**Crystals that contain aluminium: mean nearest-neighbour distance and density**

For 17 crystals that contain aluminium, the mean nearest-neighbour distance and density were calculated with PET-OMat-S, using UPET, and are listed in the table. The mean atomic mass in the table follows from the chemical formula alone.

| crystal | mean nearest-neighbour distance (Å) | mean atomic mass (u) | density (g/cm³) |
|---|---|---|---|
| Al3IrW (I4mm) | 2.640 | 91.4 | 10.307 |
| Al2AsN (P-4m2) | 2.102 | 35.7 | 3.708 |
| MgAl2Se2S2 (C2) | 2.347 | 42.9 | 2.929 |
| Al5As2P3 (Cm) | 2.401 | 37.8 | 2.866 |
| ScAl7N8 (Cm) | 1.909 | 21.6 | 3.241 |
| Y2Al3InN6 (C2/m) | 2.158 | 38.1 | 5.629 |
| TaAlO4 (Pbcn) | 1.905 | 45.3 | 7.314 |
| TiNbAl2Co4 (P4/mmm) | 2.551 | 53.8 | 6.952 |
| Al6Sb3As2P (Cm) | 2.500 | 59.0 | 3.728 |
| Ti2AlGaO6 (R3) | 1.943 | 28.8 | 4.691 |
| YAlInN3 (I4mm) | 2.095 | 45.5 | 6.084 |
| Nb3AlCuMo3 (Pmm2) | 2.592 | 82.1 | 8.415 |
| Al2Ga3In3N8 (P3m1) | 1.986 | 45.0 | 5.731 |
| AlPt (P2_13) | 2.624 | 111.0 | 12.436 |
| YAlIn2N4 (P3m1) | 2.090 | 50.2 | 5.451 |
| MgAl2AgAu2 (P-3m1) | 2.722 | 96.7 | 9.348 |
| AlInAuAs3 (Cm) | 2.525 | 93.9 | 6.001 |

At 2.722 Å, the mean nearest-neighbour distance of MgAl2AgAu2 is the largest in the set. At the other end is TaAlO4, with 1.905 Å. Crystals with a higher mean atomic mass tend to have a larger mean nearest-neighbour distance as well. For TaAlO4 and Al2AsN, the relation is reversed. The mean atomic mass of TaAlO4 is higher (45.3 u against 35.7 u), but its mean nearest-neighbour distance is smaller (1.905 Å against 2.102 Å). Whether every crystal here can be made is beyond what these calculations show. Some of them exist only on paper.